Properties of crystals of space group Cm: volume per atom and density

This table contains volume per atom and density of 7 crystals of space group Cm, computed at the PBEsol level with VASP. The mean atomic mass is derived from the chemical formula rather than from the calculations.

| crystal | mean atomic mass (u) | volume per atom (Å³) | density (g/cm³) |
|---|---|---|---|
| AlB2AsN2 | 25 | 15.38 | 2.73 |
| Al2In2AsN3 | 50 | 15.28 | 5.44 |
| GaAgSe2 | 84 | 24.94 | 5.59 |
| GaIn4Sb2P3 | 87 | 27.55 | 5.22 |
| Cu4GeSnTe6 | 101 | 27.12 | 6.18 |
| ZrHf5Al2N2 | 107 | 16.45 | 10.76 |
| Hg4TeSe2S | 140 | 28.69 | 8.10 |

The volume per atom ranges from 15.28 Å³ for Al2In2AsN3 to 28.69 Å³ for Hg4TeSe2S. Crystals with a higher mean atomic mass mostly have a larger volume per atom as well. An exception is seen for ZrHf5Al2N2 and GaIn4Sb2P3: ZrHf5Al2N2 has the higher mean atomic mass of the two (107 u against 87 u), yet its volume per atom is smaller (16.45 Å³ against 27.55 Å³).